# Computed density of states near the Fermi level and work function for films that contain nickel

Calculated values of density of states near the Fermi level and work function are given below for 17 films that contain nickel. All calculations were performed with PBE in Quantum ESPRESSO. All structures had previously been relaxed using PBEsol.

```
crystal,crystal structure,film,DOS within 0.2 eV of the Fermi level (states/eV per atom),work function (eV)
Ni4Au2SnBi(110),–,"9 Å, Bi at the surface",0.622,4.367
VNi3(100),I4/mmm,8.7 Å,1.114,4.720
Ti3Ni2Si10(001),–,"11 Å, Ni at the surface",0.441,4.361
NiPtIr(0001),–,"13 Å, Ir at the surface",1.479,5.505
Ni3Pt2Mo5(101),–,"11 Å, Pt at the surface",1.048,5.034
Zn4Ni3Ag(010),Cmmm,18.0 Å,0.423,4.420
NiSi2(111),–,"12 Å, Si at the surface",0.303,4.549
MgNiO2(001),–,"8 Å, Ni at the surface",0.294,4.465
NiMo(101),P4/mmm,12.8 Å,1.004,4.835
Ni3Te4Cl2(10-10),–,"10 Å, Cl at the surface",0.529,5.477
NiTe(11-20),–,"8 Å, Te at the surface",0.641,4.560
Al3NiCu2(10-10),–,"7 Å, Al at the surface",0.401,4.338
NiS(110),rock salt,13.2 Å,0.797,4.932
Al2NiCu2Sn(10-10),–,"7 Å, Sn at the surface",0.307,4.321
Ni2SiGe(010),P2_1/m,6.8 Å,0.431,4.682
In2Ni2Au(0001),–,"10 Å, Au at the surface",0.539,4.631
NiPtGe2(010),P2_1/m,3.6 Å,0.484,4.839
```

In general, the work function is larger where the density of states near the Fermi level is higher. Not all crystals follow this pattern. For Ni4Au2SnBi(110), the density of states near the Fermi level is 0.622 states/eV per atom and thus higher than the 0.431 states/eV per atom of Ni2SiGe(010), while the work function of Ni4Au2SnBi(110) (4.367 eV) is smaller than that of Ni2SiGe(010) (4.682 eV). At the top of the range in work function stands NiPtIr(0001) with 5.505 eV. At the bottom stands Al2NiCu2Sn(10-10) with 4.321 eV.